## Results for crystals that contain selenium: formation energy and mean nearest-neighbour distance

The table below lists the formation energy and mean nearest-neighbour distance of 13 crystals that contain selenium, calculated with SevenNet-0+D3(BJ) in SevenNet 0.13.0.

| crystal | formation energy (eV/atom) | mean nearest-neighbour distance (Å) |
|---|---|---|
| Sn3Se4S2 (P-1) | −0.4568 | 2.65 |
| Hf3TiSe8 (P1) | −1.1940 | 2.62 |
| MgZnCd2Se4 (P3m1) | −0.7475 | 2.55 |
| KLiTaNbSe6 (R3) | −0.7540 | 2.54 |
| W4Te3Se5 (Cm) | −0.4544 | 2.58 |
| BiSbSe3 (R3m) | −0.3649 | 2.86 |
| Sb4Te5Se (Cm) | −0.1690 | 2.97 |
| Bi4Sb2Te5Se (P3m1) | −0.2187 | 3.05 |
| Bi2Sb2Te3Se3 (Cm) | −0.2595 | 2.92 |
| GaIn3Se4 (Cm) | −0.5105 | 2.59 |
| Mg4CdSe5 (I-4m2) | −1.1025 | 2.57 |
| Sb4Se3SI4 (Pm) | −0.5133 | 2.79 |
| Ga4SeS3 (Cm) | −0.6814 | 2.36 |

The formation energy ranges from −1.1940 eV/atom for Hf3TiSe8 to −0.1690 eV/atom for Sb4Te5Se. A crystal with a larger mean nearest-neighbour distance usually also has a higher formation energy, with some exceptions. One counterexample is Hf3TiSe8, whose mean nearest-neighbour distance of 2.62 Å is larger than that of Ga4SeS3 (2.36 Å). Its formation energy of −1.1940 eV/atom is nevertheless lower than the −0.6814 eV/atom found for Ga4SeS3. A further exception is Sb4Se3SI4 against W4Te3Se5: its mean nearest-neighbour distance is larger (2.79 Å against 2.58 Å), yet its formation energy is lower (−0.5133 eV/atom against −0.4544 eV/atom). A mean formation energy of −0.3051 eV/atom is found for the 5 crystals that contain antimony, compared with −0.7376 eV/atom for the rest. Although the mean nearest-neighbour distance of GaIn3Se4 (2.59 Å) is close to that of Mg4CdSe5 (2.57 Å), their formation energy differs clearly: −0.5105 eV/atom against −1.1025 eV/atom.